Calculated minimum optical phonon frequency, density, Fermi velocity and lattice parameter a of crystals with the half-Heusler structure that contain silicon

I ran PBEsol calculations in VASP 6.6.1 for 9 crystals with the half-Heusler structure that contain silicon. The table gives the resulting minimum optical phonon frequency, density, Fermi velocity and lattice parameter a for each of them.

```
crystal  min. optical phonon at Γ (cm⁻¹)  density (g/cm³)  mean Fermi velocity (×10⁵ m/s)   a (Å)
NiMoSi                               243             7.14                             2.1  5.5393
CoWSi                                251            10.79                             2.3  5.5034
TaPtSi                               170            12.76                             2.7  5.9469
NbNiSi                               263             6.70                             3.1  5.6260
NiIrSi                               197            11.20                             3.6  5.4900
NiPdSi                               211             7.61                             6.9  5.5255
HgPtSi                               148            12.23                             8.4  6.1280
CdPtSi                               176            10.01                             9.7  6.0605
ZnPtSi                               193             9.87                            10.2  5.7900
```

No crystal in the table has a minimum optical phonon frequency above that of NbNiSi (263 cm⁻¹) or below that of HgPtSi (148 cm⁻¹). On the whole, density falls as minimum optical phonon frequency rises in this table, though not in every case. There are exceptions, such as CoWSi and NiPdSi: CoWSi has the higher minimum optical phonon frequency (251 cm⁻¹ against 211 cm⁻¹), yet its density is higher (10.79 g/cm³ against 7.61 g/cm³). The same happens with NiIrSi and CdPtSi. Although the minimum optical phonon frequency of NiIrSi is higher than that of CdPtSi (197 cm⁻¹ and 176 cm⁻¹), the density of NiIrSi is higher: 11.20 g/cm³ compared with 10.01 g/cm³. Averaged over the 4 crystals that contain platinum, the minimum optical phonon frequency is 172 cm⁻¹, against 233 cm⁻¹ for the rest.